WC calculations in FLEUR give the densities of states near the Fermi level shown below for 18 crystals that contain gallium. All crystal structures had been relaxed with r2SCAN before these calculations. Only the mean atomic mass is not a calculated quantity, as it is set by the formula.

\begin{tabular}{lrrr}
\hline
crystal & structure & mean atomic mass (u) & DOS within 0.2 eV of the Fermi level (states/eV per atom) \\
\hline
GaIn3Se4 & Cmmm & 91 & 0.378 \\
GaSb & rock salt & 96 & 0.572 \\
GaCu6Sb & Pmm2 & 72 & 0.271 \\
GaCu3N & Pm-3m & 55 & 0.374 \\
GaTe & rock salt & 99 & 0.399 \\
HfTi5Ga4 & P4/m & 70 & 1.119 \\
GaIr & Pnma & 131 & 0.503 \\
LiSc2Ga2 & P4/mbm & 47 & 0.759 \\
Ga2Pd & antifluorite & 82 & 0.381 \\
Ga2TeS & P4/mmm & 75 & 0.352 \\
BaMgGa3 & I-4m2 & 74 & 0.364 \\
LaAl2Ga2 & P-3m1 & 66 & 0.466 \\
LaGaGe & I4\_1md & 94 & 0.352 \\
Sc4GaPt3 & R-3m & 104 & 0.622 \\
GaHgTe2 & I4/mcm & 131 & 0.534 \\
GaSe & rock salt & 74 & 0.413 \\
Li3Ga2 & R-3m & 32 & 0.186 \\
GaSi & I-4m2 & 49 & 0.433 \\
\hline
\end{tabular}

With 1.119 states/eV per atom, HfTi5Ga4 tops the table in density of states near the Fermi level. At the bottom is Li3Ga2, with 0.186 states/eV per atom. No clear link between the mean atomic mass and the density of states near the Fermi level appears here.